The table below lists the mean nearest-neighbour distances of 12 crystals that contain oxygen, which I calculated with PET-OMat-S in UPET 0.3.1. Unlike the calculated columns, the mean atomic mass needs nothing beyond the formula.

| crystal | mean nearest-neighbour distance (Å) | mean atomic mass (u) |
|---|---|---|
| Ge3SnO8 (Cmmm) | 1.926 | 38.7 |
| BaCaSn2O6 (P4/mmm) | 2.230 | 51.1 |
| CuScO2 (P6_3/mmc) | 1.915 | 35.1 |
| NbRuO4 (Cmmm) | 2.022 | 43.0 |
| HfO2 (Pbcn) | 2.047 | 70.2 |
| BaHfCr2O7 (Imma) | 2.009 | 48.3 |
| TiVO4 (P2_1/c) | 1.940 | 27.1 |
| Sr3Zr2HfO9 (P4/mmm) | 2.249 | 51.2 |
| NaHO (P2_1/m) | 1.427 | 13.3 |
| BaCa3O4 (C2/m) | 2.410 | 40.2 |
| GeSnO4 (I4_1md) | 1.933 | 42.6 |
| ZnCdO2 (Cm) | 2.055 | 52.4 |

No crystal in the table exceeds BaCa3O4 in mean nearest-neighbour distance (2.410 Å), and none falls below NaHO (1.427 Å). I see a tendency for the mean nearest-neighbour distance to follow the mean atomic mass: where the mean atomic mass is higher, the mean nearest-neighbour distance is mostly larger too. An example against the trend: HfO2 has a higher mean atomic mass than BaCa3O4, 70.2 u compared with 40.2 u, and still a smaller mean nearest-neighbour distance, 2.047 Å compared with 2.410 Å.